## Crystals of three elements: Poisson's ratio, density and bulk modulus

The table below lists the Poisson's ratio, density and bulk modulus of 9 crystals of three elements, all calculated with MACE-MPA-0 in MACE.

| crystal | structure | Poisson's ratio | density (g/cm³) | bulk modulus (GPa) |
|---|---|---|---|---|
| Li2PbO2 | C2/c | 0.36 | 5.58 | 41 |
| GeCO4 | Cc | 0.27 | 3.14 | 44 |
| Mg3FeS8 | R-3 | 0.25 | 3.01 | 70 |
| Ga3AsP2 | Imm2 | 0.27 | 4.41 | 78 |
| YCo3Ni2 | Cmmm | 0.31 | 7.67 | 142 |
| Ta2SiC | Pmm2 | 0.37 | 11.52 | 184 |
| HfGeO4 | P-42_1m | 0.27 | 7.84 | 187 |
| Nb2AsP | Cc | 0.28 | 7.36 | 197 |
| Ta2VN3 | P3 | 0.35 | 11.73 | 283 |

The Poisson's ratio runs from 0.25 for Mg3FeS8 up to 0.37 for Ta2SiC. There is a rough trend. A higher Poisson's ratio usually comes with a higher density. Compare Li2PbO2 and HfGeO4: Li2PbO2 has a Poisson's ratio of 0.36 and HfGeO4 one of 0.27, so Li2PbO2 has the higher Poisson's ratio. Its density is lower, though: 5.58 g/cm³ for Li2PbO2, 7.84 g/cm³ for HfGeO4.